Computed Poisson's ratio and shear modulus for crystals that contain antimony

PET-OMAD-S+D3(BJ) calculations performed in UPET provide the Poisson's ratio and shear modulus of the 15 crystals that contain antimony collected here. No calculation is needed for the mean atomic mass, which follows from the composition given by the formula.

```
crystal       structure  Poisson's ratio  mean atomic mass (u)  shear modulus (GPa)
GaIn2Sb3           Imm2            0.301                   111                 21.5
Ir2SbAsS2          P2_1            0.262                   108                 96.2
AlIn2Sb3         C222_1            0.305                   104                 21.8
GaIn2Sb2As         Imm2            0.315                   103                 21.9
Al2GaIn3Sb6          Cm            0.295                   100                 23.6
Sb2Se3             R-3m            0.297                    96                 23.2
Al2GaInSb4           P1            0.288                    91                 25.5
AlGa2Sb3         C222_1            0.285                    89                 27.2
AlIn2SbAs2         Imm2            0.308                    88                 25.1
Ga2SbAs           P-4m2            0.268                    84                 34.0
Ga2In2SbAsP2         Cm            0.310                    78                 27.3
Sb2S3              R-3m            0.294                    68                 22.6
Al2SbAs            P3m1            0.296                    63                 29.3
B5SbAs2P2         I-4m2            0.200                    39                106.5
Al4B4SbAsP6        Imm2            0.285                    33                 53.2
```

Shear modulus and Poisson's ratio are negatively correlated in this set: crystals whose shear modulus is higher mostly have a lower Poisson's ratio. This does not apply to every pair. Ga2In2SbAsP2 has a higher shear modulus than Sb2S3 (27.3 GPa and 22.6 GPa) and nevertheless a higher Poisson's ratio (0.310 and 0.294).